For 16 films with (100) faces that contain antimony, the density of states near the Fermi level, work function and surface energy given here were calculated with PBEsol, using VASP.

```
crystal,crystal structure,film,DOS within 0.2 eV of the Fermi level (states/eV per atom),work function (eV),surface energy (J/m²)
NbGeSb(100),P4/nmm,5.5 Å,0.9,4.4,1.724
Co2Sb(100),P4/nmm,7.4 Å,1.3,4.6,1.544
Mn2Sb(100),P4/nmm,5.8 Å,0.9,4.2,1.471
GaNi2Sb(100),Pmn2_1,5.5 Å,0.6,4.7,1.404
CoSbS(100),Pmn2_1,9.0 Å,0.7,4.8,1.276
InNi2Sb(100),Pmn2_1,7.6 Å,0.5,4.5,1.244
LaScSb(100),I4/mmm,4.5 Å,1.8,3.1,1.094
KCo2SbAs(100),I4mm,5.7 Å,1.1,3.4,1.059
LaAgSb2(100),P4/nmm,4.4 Å,0.4,4.3,0.930
InAu2Sb(100),Pmmn,4.3 Å,0.8,4.3,0.712
CuAg2Sb(100),Pmn2_1,9.2 Å,0.2,4.4,0.688
Ag3Sb(100),Pmmn,12.0 Å,0.3,4.5,0.654
NaMnSb(100),P4/nmm,8.7 Å,0.7,3.4,0.647
AlSb(100),I-4m2,16.3 Å,0.4,4.1,0.530
SnSb(100),I-4m2,6.0 Å,0.5,4.0,0.343
Ga3Sb2N(100),I-4m2,7.8 Å,0.2,4.3,0.230
```

Taken as a whole, the table shows a tendency for the density of states near the Fermi level to be higher in crystals whose surface energy is higher. For GaNi2Sb(100) (surface energy 1.404 J/m², density of states near the Fermi level 0.6 states/eV per atom) and KCo2SbAs(100) (surface energy 1.059 J/m², density of states near the Fermi level 1.1 states/eV per atom), the tendency fails: the higher surface energy belongs to GaNi2Sb(100), yet its density of states near the Fermi level is lower. At 1.724 J/m², the surface energy of NbGeSb(100) is the highest listed here. The lowest value, 0.230 J/m², is that of Ga3Sb2N(100).